UPET calculations with PET-OMat-S gave the shear modulus, lattice parameter a and lattice parameter b of the 8 crystals of space group Cmm2 that contain ruthenium set out in the table.

| crystal | shear modulus (GPa) | a (Å) | b (Å) |
|---|---|---|---|
| VIr2RuO8 | 100.38 | 6.4128 | 6.42 |
| Co7Ru | 98.77 | 5.0429 | 8.09 |
| TiIrRu2O8 | 98.41 | 6.4418 | 6.49 |
| IrRu2MoO8 | 96.52 | 6.4326 | 6.48 |
| IrRuW2O8 | 94.49 | 6.8769 | 6.86 |
| TaIr2RuO8 | 91.48 | 6.5075 | 6.61 |
| NbIrRu2O8 | 88.16 | 6.5206 | 6.65 |
| Nb2RuWO8 | 87.53 | 6.9317 | 6.93 |

There is a general tendency in the table for a higher shear modulus to go with a smaller lattice parameter a, although it does not hold for every pair. VIr2RuO8 goes against this: its shear modulus is higher than that of Co7Ru (100.38 GPa against 98.77 GPa), yet its lattice parameter a is larger (6.4128 Å against 5.0429 Å). The largest lattice parameter a in the table belongs to Nb2RuWO8 (6.9317 Å), and the smallest to Co7Ru (5.0429 Å).